Using CP2K 2026.2 with LDA, we computed the outward shift of the neighbours and maximum shift of a host atom of 18 point defects in crystals that contain tellurium. The table summarizes the results.

```json
[
  {"crystal": "GeSb2Te4", "crystal structure": "R3m", "defect": "Sb-on-Ge antisite, cell of 28 atoms", "mean outward shift of neighbours (Å)": 0.11, "max. shift of a host atom (Å)": 0.14},
  {"crystal": "Hg3Te2Br2", "crystal structure": "I2_13", "defect": "Br vacancy, cell of 27 atoms", "mean outward shift of neighbours (Å)": 0.38, "max. shift of a host atom (Å)": 0.38},
  {"crystal": "BiSbTe2Se", "crystal structure": "Cm", "defect": "Se vacancy (3-fold site), cell of 29 atoms", "mean outward shift of neighbours (Å)": -0.03, "max. shift of a host atom (Å)": 0.40},
  {"crystal": "Pb4TeSeS2", "crystal structure": "C2/m", "defect": "Te vacancy, cell of 31 atoms", "mean outward shift of neighbours (Å)": -0.14, "max. shift of a host atom (Å)": 0.19},
  {"crystal": "Ge2TeS", "crystal structure": "Pm", "defect": "Ge-on-S antisite, cell of 32 atoms", "mean outward shift of neighbours (Å)": -0.10, "max. shift of a host atom (Å)": 0.30},
  {"crystal": "Pb5TeS4", "crystal structure": "I4/m", "defect": "Te-on-S antisite, cell of 30 atoms", "mean outward shift of neighbours (Å)": 0.15, "max. shift of a host atom (Å)": 0.19},
  {"crystal": "CdTe", "crystal structure": "zinc blende", "defect": "Te-on-Cd antisite, cell of 32 atoms", "mean outward shift of neighbours (Å)": 0.17, "max. shift of a host atom (Å)": 0.31},
  {"crystal": "Mo4Te3Se2S3", "crystal structure": "Cm", "defect": "Mo vacancy (next to 1 S, 2 Se and 3 Te), cell of 23 atoms", "mean outward shift of neighbours (Å)": -0.03, "max. shift of a host atom (Å)": 0.54},
  {"crystal": "ZnCd5Te3Se3", "crystal structure": "Cm", "defect": "Se-on-Te antisite (next to 3 Cd and 1 Zn), cell of 36 atoms", "mean outward shift of neighbours (Å)": -0.13, "max. shift of a host atom (Å)": 0.16},
  {"crystal": "MoTe2", "crystal structure": "P6_3/mmc", "defect": "Mo-on-Te antisite, −2% biaxial strain in the (0001) plane, cell of 24 atoms", "mean outward shift of neighbours (Å)": -0.15, "max. shift of a host atom (Å)": 0.15},
  {"crystal": "Mo4Te4Se3S", "crystal structure": "Pm", "defect": "Se vacancy (site 1 of 3), cell of 23 atoms", "mean outward shift of neighbours (Å)": -0.04, "max. shift of a host atom (Å)": 0.06},
  {"crystal": "BiSb3Te6", "crystal structure": "R3m", "defect": "Te vacancy (site 2 of 6), cell of 29 atoms", "mean outward shift of neighbours (Å)": -0.08, "max. shift of a host atom (Å)": 0.10},
  {"crystal": "ZnCd2Hg3Te6", "crystal structure": "P3m1", "defect": "Hg vacancy (site 3 of 3), cell of 35 atoms", "mean outward shift of neighbours (Å)": -0.33, "max. shift of a host atom (Å)": 0.38},
  {"crystal": "Mo2TeSe2S", "crystal structure": "P3m1", "defect": "Mo-on-S antisite, cell of 24 atoms", "mean outward shift of neighbours (Å)": -0.12, "max. shift of a host atom (Å)": 0.17},
  {"crystal": "CdPbTe2", "crystal structure": "R-3m", "defect": "Pb-on-Te antisite, cell of 28 atoms", "mean outward shift of neighbours (Å)": -0.02, "max. shift of a host atom (Å)": 0.12},
  {"crystal": "Sb2TeSeS", "crystal structure": "R3m", "defect": "Se vacancy, cell of 34 atoms", "mean outward shift of neighbours (Å)": -0.12, "max. shift of a host atom (Å)": 0.24},
  {"crystal": "Bi3TeSe2", "crystal structure": "P3m1", "defect": "Se-on-Bi antisite (site 6 of 6), cell of 36 atoms", "mean outward shift of neighbours (Å)": -0.03, "max. shift of a host atom (Å)": 0.09},
  {"crystal": "Cd5Te2SeS2", "crystal structure": "R3m", "defect": "Se-on-S antisite (site 1 of 2), cell of 30 atoms", "mean outward shift of neighbours (Å)": 0.08, "max. shift of a host atom (Å)": 0.09}
]
```

Of all entries, the Mo vacancy in Mo4Te3Se2S3 has the largest maximum shift of a host atom, at 0.54 Å, and the Se vacancy in Mo4Te4Se3S the smallest, at 0.06 Å. No clear link between maximum shift of a host atom and outward shift of the neighbours appears in these data.